## Crystals that contain tantalum: density, mean nearest-neighbour distance and density of states near the Fermi level

The table lists the density, mean nearest-neighbour distance and density of states near the Fermi level of 11 crystals that contain tantalum, calculated with PBE in VASP 6.6.1.

```
crystal	structure	density (g/cm³)	mean nearest-neighbour distance (Å)	DOS within 0.2 eV of the Fermi level (states/eV per atom)
HfTa	P4/mmm	14.7	2.957	1.379
Ta5Nb	Pmmm	14.9	2.760	1.152
Ta2CuPt	P4/mmm	15.9	2.758	0.907
Ta3Mn3Sn2	P-6m2	11.6	2.723	0.876
TaInCoRu	P4mm	12.0	2.676	0.724
Li2ScTaRh4	R-3m	9.2	2.623	0.459
CaTaPd4P4	C2/m	7.6	2.400	0.255
ZrTa3C4	R-3m	12.2	2.253	0.290
Ta3NbC4	Cmmm	12.6	2.233	0.340
TiTaVC2	R3m	8.6	2.118	0.428
TaMoO4	Cmmm	7.8	2.029	0.364
```

With some exceptions, the crystals with a higher density of states near the Fermi level are also those with a larger mean nearest-neighbour distance. Compared with CaTaPd4P4, TiTaVC2 has a higher density of states near the Fermi level (0.428 states/eV per atom against 0.255 states/eV per atom) and nevertheless a smaller mean nearest-neighbour distance (2.118 Å against 2.400 Å). With 1.379 states/eV per atom, the density of states near the Fermi level of HfTa is the highest in the set. With 0.255 states/eV per atom, that of CaTaPd4P4 is the lowest.

Whether each of these crystals can be made is not determined by these calculations, and some are known only on paper.